Entries: 6 crystals of space group P3m1 that contain carbon. For each, lattice parameter a, formation energy and density of states near the Fermi level as calculated with r2SCAN (unnamed code).

| crystal | a (Å) | formation energy (eV/atom) | DOS within 0.2 eV of the Fermi level (states/eV per atom) |
|---|---|---|---|
| ZrMo3CN3 | 2.9248 | -0.6410 | 0.368 |
| NbMo3CN3 | 2.8908 | -0.6262 | 0.309 |
| TaSi4C5 | 3.1286 | -0.1871 | 0.259 |
| TaSi3C4 | 3.1367 | -0.1556 | 0.289 |
| NbSi3C4 | 3.1338 | -0.1367 | 0.297 |
| MoSi3C4 | 3.0937 | -0.0586 | 0.160 |

Where the density of states near the Fermi level is higher, the formation energy is mostly lower. NbSi3C4 and TaSi4C5 go against the trend. Density of states near the Fermi level: 0.297 states/eV per atom and 0.259 states/eV per atom. Formation energy: -0.1367 eV/atom and -0.1871 eV/atom, so the formation energy of NbSi3C4 is higher. Of all entries, MoSi3C4 has the highest formation energy and ZrMo3CN3 the lowest (-0.0586 eV/atom and -0.6410 eV/atom). Averaged over the 3 crystals that contain molybdenum, the formation energy is -0.4419 eV/atom. Over the rest it is -0.1598 eV/atom.